Screening of crystals that contain tungsten: density, formation energy and mean nearest-neighbour distance

The table below lists the density, formation energy and mean nearest-neighbour distance of 13 crystals that contain tungsten, calculated with r2SCAN+D3(BJ) in VASP 6.6.1. The mean atomic mass is determined by the formula of each crystal and is therefore independent of the calculations.

| crystal | mean atomic mass (u) | density (g/cm³) | formation energy (eV/atom) | mean nearest-neighbour distance (Å) |
|---|---|---|---|---|
| WMo3S8 (Pm) | 61 | 5.541 | −0.85 | 2.41 |
| ReWMo2S8 (Pmm2) | 68 | 6.342 | −0.88 | 2.39 |
| Nb3WTeSe4S3 (Cm) | 84 | 6.462 | −0.94 | 2.51 |
| NbW3S8 (Cm) | 75 | 6.896 | −1.05 | 2.41 |
| TaW3TeS7 (Cm) | 90 | 7.801 | −0.92 | 2.44 |
| PtW3Se3S5 (P3m1) | 95 | 8.287 | −0.58 | 2.44 |
| W5Se4S6 (Cm) | 95 | 8.310 | −0.83 | 2.43 |
| WSeS (C2/m) | 98 | 8.440 | −0.80 | 2.44 |
| W4TeSe4S3 (Cm) | 106 | 8.708 | −0.66 | 2.47 |
| WTeS (P-6m2) | 114 | 8.898 | −0.45 | 2.57 |
| NbW3Te8 (Pm) | 139 | 8.966 | −0.21 | 2.75 |
| TaW3Se8 (Imm2) | 114 | 9.050 | −0.68 | 2.54 |
| W2N3 (P6_3/mmc) | 82 | 12.172 | −0.22 | 2.05 |

Crystals with a higher density tend to have a higher formation energy as well, although the trend is not without exceptions. NbW3S8 and WMo3S8 go against this tendency. NbW3S8 has the higher density of the two (6.896 g/cm³ against 5.541 g/cm³). Yet its formation energy is lower: −1.05 eV/atom against −0.85 eV/atom.